We ran PBE calculations in Quantum ESPRESSO for 6 chromium-doped crystals, and the table shows the resulting distance to the site's neighbours and maximum atomic spin moment.

| crystal | crystal structure | defect | mean distance to neighbours (Å) | max. spin moment of an atom (μB) |
|---|---|---|---|---|
| FeCo | CsCl type | Cr-doped, cell of 32 atoms | 2.4821 | 2.839 |
| LaFeSi | P4/nmm | Cr-doped, cell of 24 atoms | 2.4342 | 2.190 |
| MnPbO4 | Cmmm | Cr-doped, −1.2% biaxial strain in the (001) plane, cell of 24 atoms | 1.9356 | 2.489 |
| HfWO4 | Cmmm | Cr-doped, cell of 24 atoms | 2.0558 | 2.533 |
| VO | R-3m | Cr-doped, cell of 32 atoms | 2.1819 | 2.765 |
| MnNi3 | Cu3Au type | Cr-doped, cell of 32 atoms | 2.4972 | 3.242 |

Among the crystals in the table, Cr-doped MnNi3 has the largest distance to the site's neighbours at 2.4972 Å, and Cr-doped MnPbO4 has the smallest at 1.9356 Å. Looking at distance to the site's neighbours and maximum atomic spin moment side by side, most crystals with a larger distance to the site's neighbours also show a larger maximum atomic spin moment.

One exception is Cr-doped LaFeSi. Its distance to the site's neighbours is larger than that of Cr-doped HfWO4 (2.4342 Å against 2.0558 Å), yet its maximum atomic spin moment is smaller (2.190 μB against 2.533 μB). The 3 crystals that contain oxygen have a mean distance to the site's neighbours of 2.0578 Å. The others average 2.4712 Å.